The following table gives band gap, ionisation energy and electron affinity for 7 single layers that contain selenium, as calculated by SIESTA at the PBEsol+D3 level. The calculations use structures previously relaxed with PBE+D3(BJ).

```
crystal       band gap (eV)  ionisation energy (eV)  electron affinity (eV)
BiSb3Te4Se2            0.74                     5.1                   4.350
Bi2Sb2Te3Se3           0.74                     5.3                   4.582
MgIn2Se4               0.79                     5.3                   4.477
BiSbTeSe2              0.91                     5.7                   4.800
BiSb5Te6Se3            0.73                     5.0                   4.275
As2Se3                 0.78                     5.1                   4.301
Sn3Se2S4               1.22                     6.4                   5.219
```

In most cases, the larger the band gap, the higher the ionisation energy. One exception: band gap is 0.78 eV for As2Se3 and 0.74 eV for Bi2Sb2Te3Se3, while ionisation energy is 5.1 eV for As2Se3 and 5.3 eV for Bi2Sb2Te3Se3, so the ionisation energy of As2Se3 is lower despite its larger band gap. Mean band gap: 0.78 eV for the 4 crystals that contain tellurium, 0.93 eV for the rest. Of all entries, Sn3Se2S4 has the largest band gap, at 1.22 eV, and BiSb5Te6Se3 the smallest, at 0.73 eV.